The table holds 10 films with (100) faces. It lists their work function and density of states near the Fermi level. GPAW 26.7.0 was used to compute these with LDA. The crystal structures were relaxed beforehand with PBEsol.

| crystal | crystal structure | film | work function (eV) | DOS within 0.2 eV of the Fermi level (states/eV per atom) |
|---|---|---|---|---|
| Li4Mg(100) | C2/m | 6.8 Å | 2.825 | 0.533 |
| LiZr(100) | P4/nmm | 6.0 Å | 3.268 | 1.173 |
| Ti2SiGe(100) | C2/m | 6.5 Å | 3.894 | 0.680 |
| TaNb3N4(100) | Imm2 | 5.9 Å | 4.360 | 0.632 |
| InAu2Sb(100) | Pmmn | 4.4 Å | 4.493 | 0.759 |
| InSb(100) | I-4m2 | 11.6 Å | 4.534 | 0.362 |
| TiWSi2Ge2(100) | C2 | 8.3 Å | 4.659 | 0.557 |
| MoP2(100) | Cmc2_1 | 9.4 Å | 4.686 | 0.575 |
| MgCuSe2(100) | Pmn2_1 | 6.0 Å | 5.661 | 0.708 |
| RhO2(100) | rutile | 4.5 Å | 6.647 | 1.057 |

The largest work function belongs to RhO2(100), with 6.647 eV. The smallest belongs to Li4Mg(100), with 2.825 eV. The work function and the density of states near the Fermi level seem unrelated in this set.